The defect formation energy and density of states near the Fermi level of point defects in crystals that contain iridium from calculation

For 12 point defects in crystals that contain iridium I computed the defect formation energy and density of states near the Fermi level with PBE. The calculations were carried out in CP2K, and the table summarizes the results.

| crystal | crystal structure | defect | defect formation energy (eV) | DOS within 0.4 eV of the Fermi level (states/eV per atom) |
|---|---|---|---|---|
| ZnIr2Si2 | P-3m1 | Ir vacancy, cell of 29 atoms | 1.47 | 0.35 |
| Al4CuIr | I422 | Ir-on-Cu antisite, cell of 24 atoms | -0.85 | 0.39 |
| RhIr3O8 | P2/m | N interstitial, cell of 25 atoms | 3.87 | 0.46 |
| Al4RhIr | I4/mmm | N interstitial, cell of 25 atoms | -1.04 | 0.31 |
| TiIr2RuO8 | Cmm2 | N interstitial, cell of 25 atoms | 3.81 | 0.45 |
| Al4CuPtIr2 | Pm | Cu vacancy, cell of 31 atoms | 0.75 | 0.46 |
| LaIrGe3 | I4mm | Ir-on-Ge antisite (4-fold site), cell of 25 atoms | 0.83 | 0.33 |
| CuIr2S4 | spinel | C interstitial, cell of 29 atoms | 3.00 | 0.27 |
| PdIrGe | P4/nmm | Pd-on-Ir antisite, cell of 24 atoms | -0.90 | 0.60 |
| HfIrRu2O8 | Pmmm | O vacancy (next to 3 Ru), cell of 23 atoms | 3.61 | 0.57 |
| KIr4O8 | I4/m | Ir vacancy, cell of 25 atoms | 0.95 | 0.56 |
| PdPt2IrSi4 | Pm | Ir-on-Pt antisite (next to 2 Pd, 2 Pt and 6 Si), cell of 32 atoms | -0.04 | 0.23 |

I find the highest density of states near the Fermi level for the Pd-on-Ir antisite in PdIrGe (0.60 states/eV per atom) and the lowest density of states near the Fermi level for the Ir-on-Pt antisite in PdPt2IrSi4 (0.23 states/eV per atom). Across this set, the density of states near the Fermi level does not follow the defect formation energy in any clear way.